**Table of formation energy, lattice parameter c and mean nearest-neighbour distance for crystals of space group P6_3/mcm**

The table lists the formation energy, lattice parameter c and mean nearest-neighbour distance of 9 crystals of space group P6_3/mcm, calculated with PBEsol in the unnamed plane-wave code.

```
crystal	formation energy (eV/atom)	c (Å)	mean nearest-neighbour distance (Å)
La5Pb3C	-0.53	6.793	3.03
Th5Bi3	-0.45	6.400	3.21
Th5Sb3	-0.70	6.346	3.16
Lu5Sn3	-0.71	6.274	3.01
Hf5Ge3	-0.75	5.490	2.72
Ta5Ge3	-0.34	5.278	2.62
Ta5Si3	-0.56	5.220	2.59
Ti5Ge3	-0.78	5.146	2.57
Ta5C3	0.04	5.072	2.31
```

No clear trend links the formation energy to the mean nearest-neighbour distance across these crystals.